# Computed formation energy and effective hole mass for a set of crystals of space group R3m that contain arsenic

For each of 15 crystals of space group R3m that contain arsenic, the table gives the formation energy and effective hole mass as calculated with r2SCAN in GPAW.

| crystal | formation energy (eV/atom) | hole mass (mₑ) |
|---|---|---|
| Au3AsS3 | 0.2611 | 1.332 |
| GaBSbAs | -0.0246 | 0.162 |
| ZnBiAsSe | -0.3284 | 0.305 |
| CuSiAsS | -0.3624 | 0.378 |
| Tl3AsSe3 | -0.3748 | 0.431 |
| Tl3AsS3 | -0.4061 | 0.886 |
| Al2SbAs | -0.4133 | 0.228 |
| NaAsCO | -0.4605 | 1.499 |
| AlGa4As5 | -0.4917 | 0.144 |
| AlGa3AsP3 | -0.5453 | 0.237 |
| ZnInAsSe | -0.5778 | 0.135 |
| AlBAsN | -0.6713 | 0.296 |
| Al2AsP | -0.6872 | 0.306 |
| Tl3AsO3 | -0.9025 | 1.026 |
| Lu3AsSe3 | -1.7025 | 0.472 |

The formation energy ranges from -1.7025 eV/atom for Lu3AsSe3 to 0.2611 eV/atom for Au3AsS3. No clear relation between formation energy and effective hole mass appears in this table. Down the group, the formation energy increases at each step: Tl3AsO3 -0.9025 eV/atom, Tl3AsS3 -0.4061 eV/atom, Tl3AsSe3 -0.3748 eV/atom.